### Comparing crystals of the CsCl type by lattice parameters a

The following table holds results for 12 crystals of the CsCl type, namely their lattice parameters a. These were computed with PBE in VASP. The mean atomic mass is taken from the formula of each crystal and does not come from the calculations.

```
crystal	a (Å)	mean atomic mass (u)
MgO	2.661	20.15
ZnO	2.691	40.69
MgRh	3.121	63.61
GaGe	3.369	71.18
WO	2.884	99.92
BBi	3.374	109.89
PbO	3.213	111.60
BaY	4.449	113.12
SbI	3.937	124.33
ZrTa	3.441	136.09
RuBi	3.404	155.02
LaHg	3.914	169.75
```

Looking at the lattice parameter a column, BaY comes out on top with 4.449 Å and MgO at the bottom with 2.661 Å. Across most of the table, the crystals with a higher mean atomic mass are also the ones with a larger lattice parameter a. This does not hold for RuBi and BaY. Although RuBi has the higher mean atomic mass of the two (155.02 u against 113.12 u), its lattice parameter a is smaller, at 3.404 Å against 4.449 Å.